## Computed density of states near the Fermi level and maximum atomic spin moment for point defects in crystals that contain sulfur

Below are 9 point defects in crystals that contain sulfur with their density of states near the Fermi level and maximum atomic spin moment, each calculated with r2SCAN using the unnamed code. Before these calculations, all structures had been relaxed with PBE+D3(BJ).

| crystal | crystal structure | defect | DOS within 0.4 eV of the Fermi level (states/eV per atom) | max. spin moment of an atom (μB) |
|---|---|---|---|---|
| VSnS4 | P2/m | Sb-doped, cell of 24 atoms | 0.412 | 1.2 |
| VWSeS3 | P3m1 | Te-doped, cell of 24 atoms | 0.147 | 0.9 |
| ScVSe2S2 | P3m1 | Br-doped, cell of 24 atoms | 0.361 | 1.1 |
| VMoTe2S2 | P3m1 | Te vacancy (next to 3 Mo), cell of 23 atoms | 0.304 | 0.8 |
| LiTi3S6 | P-3m1 | V-doped, cell of 40 atoms | 0.326 | 1.7 |
| NbSbS4 | P-6m2 | Ti-doped, cell of 24 atoms | 0.403 | 0.4 |
| VWS4 | P-6m2 | W vacancy, cell of 23 atoms | 0.392 | 0.9 |
| ZrVS4 | P-6m2 | P-doped, +1% biaxial strain in the (0001) plane, cell of 24 atoms | 0.298 | 1.1 |
| V2TeSeS2 | P3m1 | 8.33% In | 0.393 | 1.6 |

The density of states near the Fermi level spans from 0.147 states/eV per atom for Te-doped VWSeS3 to 0.412 states/eV per atom for Sb-doped VSnS4. Across the table, the density of states near the Fermi level does not follow the maximum atomic spin moment in any obvious way.